## Degree of spin polarisation near the Fermi level, density of states near the Fermi level and net spin moment per atom, computed for crystals of space group C2/m

The table below lists degree of spin polarisation near the Fermi level, density of states near the Fermi level and net spin moment per atom for 10 crystals of space group C2/m, all calculated with r2SCAN in the unnamed plane-wave code. Structural relaxation preceded these calculations and was done with PBE.

```
crystal    degree of spin polarisation (%)  DOS within 0.2 eV of the Fermi level (states/eV per atom)  net moment per atom (μB)
Cd3CuO4                                 93                                                        0.1                       0.1
MgNiPd2O4                               58                                                        0.3                       0.0
Sr2HfRuO6                              100                                                        0.3                       0.2
CoNiPd2O4                               71                                                        0.4                       0.1
FeNiPd2O4                               47                                                        0.5                       0.7
HfVCr4C4                                50                                                        0.7                       0.5
Fe2NiPt                                 61                                                        0.8                       1.8
Ni2AgAu                                 66                                                        0.9                       0.3
CoNi2Pt                                 70                                                        1.0                       1.0
NiPt                                    70                                                        1.0                       0.6
```

In this set the net spin moment per atom is largest for Fe2NiPt (1.8 μB) and smallest for MgNiPd2O4 (0.0 μB). A higher density of states near the Fermi level goes, on the whole, with a larger net spin moment per atom. Compared with FeNiPd2O4, Ni2AgAu has a higher density of states near the Fermi level, 0.9 states/eV per atom against 0.5 states/eV per atom. Even so, its net spin moment per atom of 0.3 μB is smaller than that of FeNiPd2O4, 0.7 μB. Also at odds with the tendency is NiPt relative to Fe2NiPt. Its density of states near the Fermi level (1.0 states/eV per atom) is higher than that of Fe2NiPt (0.8 states/eV per atom), and still its net spin moment per atom (0.6 μB) is smaller than the value for Fe2NiPt (1.8 μB). Split by whether they contain platinum, the crystals give mean net spin moments per atom of 1.1 μB for the 3 that do and 0.3 μB for the others.